Crystals of space group C222: calculated formation energy, density and lattice parameter a

The following table gives formation energy, density and lattice parameter a for 11 crystals of space group C222. The values were obtained with vdW-DF-cx, as implemented in SIESTA. Only the chemical formula is needed for the mean atomic mass, so it is not a result of the calculations.

| crystal | formation energy (eV/atom) | density (g/cm³) | a (Å) | mean atomic mass (u) |
|---|---|---|---|---|
| TiGe2O6 | -2.14 | 3.025 | 5.339 | 32.1 |
| Zr2HfTiO8 | -3.61 | 5.484 | 5.579 | 44.7 |
| Ti2GeO6 | -2.68 | 2.615 | 5.635 | 29.4 |
| CoNiSn8 | -0.07 | 7.829 | 6.308 | 106.7 |
| NiCuSn8 | -0.05 | 7.559 | 6.354 | 107.2 |
| CoCuSn8 | -0.01 | 7.639 | 6.387 | 107.2 |
| NiPdSn8 | -0.18 | 7.810 | 6.412 | 111.5 |
| NiAuSn8 | -0.10 | 8.218 | 6.480 | 120.5 |
| CoAuSn8 | -0.07 | 8.315 | 6.487 | 120.6 |
| NiAgSn8 | -0.05 | 7.572 | 6.499 | 111.6 |
| CoAgSn8 | -0.02 | 7.644 | 6.520 | 111.6 |

Crystals with a higher mean atomic mass mostly have a larger lattice parameter a as well. CoAuSn8 does not follow this tendency: its mean atomic mass is higher than that of CoAgSn8 (120.6 u compared with 111.6 u), yet its lattice parameter a is smaller (6.487 Å compared with 6.520 Å). The lattice parameter a neither rises nor falls consistently down the group in the series CoCuSn8 6.387 Å, CoAgSn8 6.520 Å, CoAuSn8 6.487 Å. Of the crystals listed, CoAgSn8 has the largest lattice parameter a (6.520 Å) and TiGe2O6 the smallest (5.339 Å).